For 10 crystals that contain nitrogen, the minimum direct gap, volume per atom and effective hole mass were calculated with GFN1-xTB, using tblite, and the results are collected in the following table. Calculations such as these do not indicate whether all of the crystals can be made. Certain of them exist solely on paper.

| crystal | structure | minimum direct gap (eV) | volume per atom (Å³) | hole mass (mₑ) |
|---|---|---|---|---|
| B2PN | Pmn2_1 | 2.12 | 8.8 | 0.41 |
| HfSi2N4 | Imma | 0.81 | 9.9 | 0.89 |
| AlB4P2N3 | Cm | 1.29 | 12.8 | 1.16 |
| ZrSi5N8 | R-3m | 1.29 | 9.5 | 0.99 |
| GaB7P4N4 | Pmm2 | 0.53 | 12.8 | 1.81 |
| TiSi5N8 | R-3m | 0.42 | 8.9 | 0.80 |
| AlB5N6 | R3 | 5.25 | 6.8 | 1.04 |
| HfSi4CN8 | Pm | 1.55 | 11.0 | 2.22 |
| ZrSi5N8 | Pm | 1.60 | 12.0 | 2.10 |
| TiSi2N4 | R3m | 0.53 | 8.9 | 1.14 |

HfSi4CN8 stands at the upper end of the range, with an effective hole mass of 2.22 mₑ, and B2PN at the lower end, with 0.41 mₑ. The volume per atom and the effective hole mass rise together in most cases, though not in every pair of crystals. HfSi2N4 departs from this trend. Its volume per atom is larger than that of TiSi2N4 (9.9 Å³ against 8.9 Å³), yet its effective hole mass is smaller (0.89 mₑ against 1.14 mₑ). A similar volume per atom does not guarantee a similar effective hole mass: B2PN and TiSi2N4, at 8.8 Å³ and 8.9 Å³, have an effective hole mass of 0.41 mₑ and 1.14 mₑ respectively.